**Crystals that contain selenium: volume per atom and band gap**

Collected here are 10 crystals that contain selenium together with their volume per atom and band gap, as calculated in Quantum ESPRESSO 7.5 with PBE. The column with the mean atomic mass comes from the formula of each crystal, not from the calculations.

```
crystal            volume per atom (Å³)  band gap (eV)  mean atomic mass (u)
Ca2SbPSe6 (Fm-3m)                  26.7           0.00                 70.67
Ga2Se3 (R-3c)                      22.3           0.00                 75.27
BaV2PbSe6 (P-6m2)                  24.6           0.00                 92.02
Ba2ZrTiSe6 (Pmm2)                  28.0           0.00                 88.76
Cd4TeSe3 (P-43m)                   31.4           0.39                101.77
AlInSe3 (R32)                      23.8           0.00                 75.74
Mg5ZnSe6 (Cmmm)                    20.6           0.62                 55.06
Zn2Hg2SeS3 (P3m1)                  24.3           0.15                 88.39
ScGaSb2Te5Se (Pm)                  34.3           0.45                107.52
CdNiSe2 (R3m)                      24.0           0.00                 82.26
```

The volume per atom ranges from 20.6 Å³ for Mg5ZnSe6 up to 34.3 Å³ for ScGaSb2Te5Se. Crystals with a higher mean atomic mass tend to have a larger volume per atom as well. CdNiSe2 and Ca2SbPSe6 provide a counterexample. The mean atomic mass of CdNiSe2 is higher (82.26 u against 70.67 u), but the volume per atom of CdNiSe2 is smaller (24.0 Å³ against 26.7 Å³).

As is usual for PBE, the calculated band gaps are likely to be somewhat smaller than the measured values.